For 15 crystals that contain copper, the density, formation energy and mean nearest-neighbour distance were calculated in VASP at the r2SCAN level and are listed below.

| crystal | structure | density (g/cm³) | formation energy (eV/atom) | mean nearest-neighbour distance (Å) |
|---|---|---|---|---|
| BaSrCu4O4 | I-4m2 | 5.77 | -1.528 | 1.9765 |
| Mg2Cu4Se3S3 | P3m1 | 4.31 | -0.581 | 2.3300 |
| NaCu4Se2S2 | P3m1 | 5.12 | -0.433 | 2.3613 |
| Cu3AsSe4 | P-43m | 5.62 | -0.194 | 2.3950 |
| Cu2ZnSnSe4 | I-4 | 5.63 | -0.478 | 2.4407 |
| Al3NiCuRu | Cmcm | 6.52 | -0.388 | 2.4668 |
| Al2Ni5Cu | I4/mmm | 7.70 | -0.408 | 2.4867 |
| Cu3AgBr4 | P-43m | 5.26 | -0.445 | 2.4887 |
| Al6NiCu2Ru3 | Cmmm | 6.96 | -0.639 | 2.5401 |
| AlCu2Ru | Heusler | 8.36 | -0.042 | 2.5434 |
| Cu4AuSn | C2 | 11.07 | 0.014 | 2.6293 |
| LaAl8Cu4 | I4/mmm | 5.03 | -0.336 | 2.6343 |
| Cu2AuSn | Amm2 | 11.48 | 0.033 | 2.6767 |
| CuAu2Sn3 | Cm | 10.44 | -0.085 | 2.6978 |
| CuAg3 | P6_3/mmc | 10.07 | 0.089 | 2.7900 |

Of all entries, CuAg3 has the highest formation energy at 0.089 eV/atom, while BaSrCu4O4 has the lowest at -1.528 eV/atom. Mean nearest-neighbour distance and formation energy tend to rise together here, with some exceptions. Against the tendency, Al6NiCu2Ru3 shows a larger mean nearest-neighbour distance than Cu3AsSe4 (2.5401 Å vs. 2.3950 Å), while its formation energy is lower (-0.639 eV/atom vs. -0.194 eV/atom).